Using MACE-MPA-0 in MACE, we obtained the formation energy and mean nearest-neighbour distance of 15 crystals of space group P4mm. The table shows them.

```
crystal      formation energy (eV/atom)  mean nearest-neighbour distance (Å)
Fe3NiPt                          −0.069                               2.5568
Hf2Pt3Ir3B2                      −0.589                               2.2287
ZrTiPb2O6                        −2.514                               2.0793
Rb3K3Ag2O2                       −0.604                               2.9281
PbZrO3                           −2.582                               2.1596
ZrTiGe2O6                        −2.327                               2.0062
TaSiGe                           −0.278                               2.7109
PdPtGe2                          −0.380                               2.5500
LiLaZn4Ge4                       −0.258                               2.6425
TiFeNiPt                         −0.403                               2.5465
Ti2SiPbO6                        −2.423                               1.9158
Ta4BrN                           −0.316                               2.5073
MgZnO2                           −2.135                               2.1327
Y2ScAlN4                         −1.458                               2.1294
Ta3NbO10                         −2.836                               1.9168
```

In most cases, a higher formation energy goes with a larger mean nearest-neighbour distance. Compare Ta4BrN with Rb3K3Ag2O2. The formation energy of Ta4BrN is higher, at −0.316 eV/atom against −0.604 eV/atom. But its mean nearest-neighbour distance is smaller, at 2.5073 Å against 2.9281 Å. Fe3NiPt has the highest formation energy, −0.069 eV/atom. Ta3NbO10 has the lowest formation energy, −2.836 eV/atom. The 7 crystals that contain oxygen have a mean formation energy of −2.203 eV/atom. The others have a mean of −0.469 eV/atom.